Crystals that contain germanium: calculated maximum zone-centre phonon frequency without LO shift, volume per atom, density and minimum optical phonon frequency

The table below lists the maximum zone-centre phonon frequency without LO shift, volume per atom, density and minimum optical phonon frequency of 14 crystals that contain germanium. All values were calculated with Tersoff in LAMMPS.

| crystal | structure | max. phonon at Γ, no LO shift (cm⁻¹) | volume per atom (Å³) | density (g/cm³) | min. optical phonon at Γ (cm⁻¹) |
|---|---|---|---|---|---|
| Si13Ge | Cm | 533 | 20.2 | 2.6 | 122.5 |
| Si9Ge | Cm | 532 | 20.3 | 2.7 | 145.3 |
| Si9Ge | Imm2 | 532 | 20.3 | 2.7 | 113.9 |
| Si5Ge | Pmma | 531 | 20.4 | 2.9 | 88.2 |
| Si3Ge | P-4m2 | 518 | 20.6 | 3.2 | 208.8 |
| Si3Ge | P2/m | 529 | 20.6 | 3.2 | 133.3 |
| Si2Ge | Imma | 531 | 20.8 | 3.4 | 159.7 |
| Si2Ge | C2/m | 532 | 20.9 | 3.4 | 152.5 |
| Si5Ge3 | Cmm2 | 515 | 21.0 | 3.5 | 172.3 |
| SiGe | Pmna | 518 | 21.3 | 3.9 | 118.9 |
| SiGe | Pm | 503 | 21.3 | 3.9 | 114.6 |
| SiGe | Amm2 | 501 | 21.3 | 3.9 | 124.1 |
| SiGe2 | C2/m | 498 | 21.7 | 4.4 | 142.0 |
| SiGe7 | Pmm2 | 424 | 22.3 | 5.0 | 109.7 |

When we compare density and volume per atom, we find that the two tend to rise together: a higher density mostly goes with a larger volume per atom. In units of g/cm³, the density is 1.6605 times the mean atomic mass in u divided by the volume per atom in Å³. In words, it is simply mass per atom over volume per atom. Of the crystals in the table, SiGe7 has the highest density, 5.0 g/cm³, and Si13Ge has the lowest, 2.6 g/cm³.